# Crystals of two elements, calculated density, formation energy and volume per atom

SIESTA 5.4.2 calculations with vdW-DF-cx give the density, formation energy and volume per atom listed here for 13 crystals of two elements. Mean atomic mass is fixed by the formula, so it is not a result of these calculations.

```
crystal     structure  density (g/cm³)  formation energy (eV/atom)  volume per atom (Å³)  mean atomic mass (u)
LiC12          P6/mmm              2.2                       0.083                   8.6                 11.62
BN           P6_3/mmc              2.4                      -1.505                   8.7                 12.41
CaLi2     cubic Laves              1.1                      -0.034                  27.9                 17.99
SiC          wurtzite              3.2                      -0.241                  10.6                 20.05
AlCl3       ReO3 type              2.2                      -1.578                  25.4                 33.33
CoSi            P2_13              6.7                      -0.678                  10.8                 43.51
Y2O3             C2/m              5.5                      -3.918                  13.6                 45.16
Si3Sn            P3m1              3.5                       0.147                  24.0                 50.74
FeNi             R-3m              8.8                       0.009                  10.8                 57.27
CuSe        rock salt              6.9                      -0.015                  17.1                 71.26
HfS2        CdI2 type              6.1                      -1.795                  21.8                 80.87
BaS         CsCl type              5.1                      -2.284                  27.6                 84.70
In2Ge    antifluorite              6.2                       0.111                  26.9                100.76
```

The highest density belongs to FeNi (8.8 g/cm³), the lowest to CaLi2 (1.1 g/cm³). The density and the mean atomic mass tend to rise together: a higher density mostly comes with a higher mean atomic mass. The trend fails for CoSi against BaS. Density: 6.7 g/cm³ and 5.1 g/cm³. Mean atomic mass: 43.51 u and 84.70 u. So CoSi has the higher density, yet its mean atomic mass is lower. BaS has the heavier atoms, yet it is the less dense of the two. Its atoms take up more room, 27.6 Å³ per atom against 10.8 Å³ for CoSi, and this accounts for the difference.